This table contains 12 crystals of space group P4/mmm. Their formation energies were computed with r2SCAN in GPAW. Unlike the other columns, the mean atomic mass is derived directly from the formula rather than calculated.

| crystal | formation energy (eV/atom) | mean atomic mass (u) |
|---|---|---|
| Cd7Si | 0.170 | 101.9 |
| InAu2Bi3 | 0.137 | 189.3 |
| Cu2AgAuSn2 | 0.014 | 111.6 |
| PtRhMo6 | 0.010 | 109.2 |
| ZnRu2Sn | −0.002 | 96.6 |
| LiCuH2 | −0.096 | 18.1 |
| Ta3NbMo4 | −0.178 | 127.4 |
| MnPd | −0.488 | 80.7 |
| Y2Ga8Co | −0.507 | 72.2 |
| Cd2SeS | −0.679 | 84.0 |
| TaNbN2 | −1.035 | 75.5 |
| WGeO4 | −1.514 | 53.4 |

A general tendency is observed for the formation energy and the mean atomic mass to rise together. An exception is formed by LiCuH2 and Cd2SeS: LiCuH2 has the higher formation energy (−0.096 eV/atom against −0.679 eV/atom), yet its mean atomic mass is lower (18.1 u against 84.0 u). The formation energy ranges from −1.514 eV/atom for WGeO4 to 0.170 eV/atom for Cd7Si.